### Comparison of crystals that contain calcium by elastic constants C12

For 10 crystals that contain calcium, the elastic constants C12 given below were calculated with PET-OMat-S in UPET. The mean atomic mass is not a calculated result but follows directly from the chemical formula.

| crystal | structure | mean atomic mass (u) | C12 (GPa) |
|---|---|---|---|
| CaSnS3 | R3m | 51.0 | 54 |
| Ca2WMoO8 | I-4 | 40.7 | 62 |
| Ca4GeBr4 | P-43m | 61.4 | 19 |
| CaAl2 | cubic Laves | 31.3 | 27 |
| CaZn3Ga | I4mm | 61.2 | 38 |
| CaPd2 | cubic Laves | 84.3 | 74 |
| Ca2MgCdO4 | P3m1 | 35.1 | 91 |
| CaRu2GeO6 | Fm-3m | 41.1 | 130 |
| CaTl | CsCl type | 122.2 | 28 |
| CaAl2S4 | spinel | 31.8 | 68 |

At the top of the elastic constant C12 scale stands CaRu2GeO6 with 130 GPa, at the bottom Ca4GeBr4 with 19 GPa. Knowing the elastic constant C12 of a crystal in this set says little about its mean atomic mass. Crystals that contain oxygen, 3 in number, average 94 GPa in elastic constant C12, while the remainder average 44 GPa.